### Calculated volume per atom, band gap and formation energy of crystals that contain thallium

I have now computed volume per atom, band gap and formation energy for 11 crystals that contain thallium with PBE, running VASP, and the results are collected in the following table. Unlike the other columns, the mean atomic mass needs no calculation beyond the formula.

```
crystal    structure  volume per atom (Å³)  mean atomic mass (u)  band gap (eV)  formation energy (eV/atom)
Tl6AgAu         R-3m                28.124                   191           0.00                        0.09
LuTlTe2         R-3m                34.219                   159           0.65                       −1.00
GaTlBiI       P6_3mc                39.592                   152           0.00                       −0.04
Tl5AgSe3       P-62m                32.816                   152           0.00                       −0.22
NaTl2         P6/mmm                30.276                   144           0.00                       −0.07
Tl6WO6           R-3                24.197                   116           1.66                       −1.11
NaTl           Fd-3m                28.333                   114           0.00                       −0.12
TiTlPSe5        C2/m                30.197                    85           0.89                       −0.58
YZnTlC2        P-4m2                19.412                    77           0.00                        0.83
ScTl4AgH8       Cmmm                17.374                    70           0.00                        0.34
TlAgB4C4        P2/m                12.648                    40           0.00                        0.30
```

On the whole, a lower formation energy is mostly found in the crystals whose band gap is larger. The trend does not hold for TiTlPSe5 and LuTlTe2. Although the band gap of TiTlPSe5 is larger (0.89 eV compared with 0.65 eV), its formation energy of −0.58 eV/atom is higher than the −1.00 eV/atom of LuTlTe2. YZnTlC2 comes out with the highest formation energy in the table, 0.83 eV/atom, while the lowest formation energy, −1.11 eV/atom, belongs to Tl6WO6.

Measured band gaps are usually larger than those calculated with PBE. Some of these crystals exist only on paper, and calculations of this kind cannot show whether each of them can be made.